Films that contain lead and their calculated band gap and surface energy

The table below lists the band gap and surface energy of 12 films that contain lead, all of which were calculated with PBE in FLEUR.

```
crystal	crystal structure	film	band gap (eV)	surface energy (J/m²)
Pb2SeS(11-20)	R-3m	6.5 Å	0.00	0.5
Li2SnPb(110)	Heusler	7.4 Å	0.00	0.5
MgPb(10-10)	R-3m	9.3 Å	0.00	0.5
PbBi(110)	P4/mmm	12.5 Å	0.00	0.3
CaPbO2(100)	Pmma	9.8 Å	1.30	0.3
SnPbTeSe(11-20)	R3m	8.9 Å	0.87	0.2
SnPbSe2(100)	P4/nmm	8.7 Å	0.84	0.2
PbTe(001)	rock salt	16.4 Å	0.90	0.2
Pb2TeS(110)	P4/mmm	9.5 Å	0.33	0.2
PbSe(001)	rock salt	12.4 Å	1.04	0.2
PbS(001)	rock salt	12.0 Å	1.36	0.1
GePbSe2(110)	P4/mmm	14.9 Å	0.45	0.1
```

The surface energy and the band gap broadly move in opposite directions, so that crystals whose surface energy is higher usually have a smaller band gap. One pair that departs from this trend is CaPbO2(100) and GePbSe2(110). Although the surface energy of CaPbO2(100) is higher (0.3 J/m² compared with 0.1 J/m²), its band gap of 1.30 eV is larger than the 0.45 eV found for GePbSe2(110).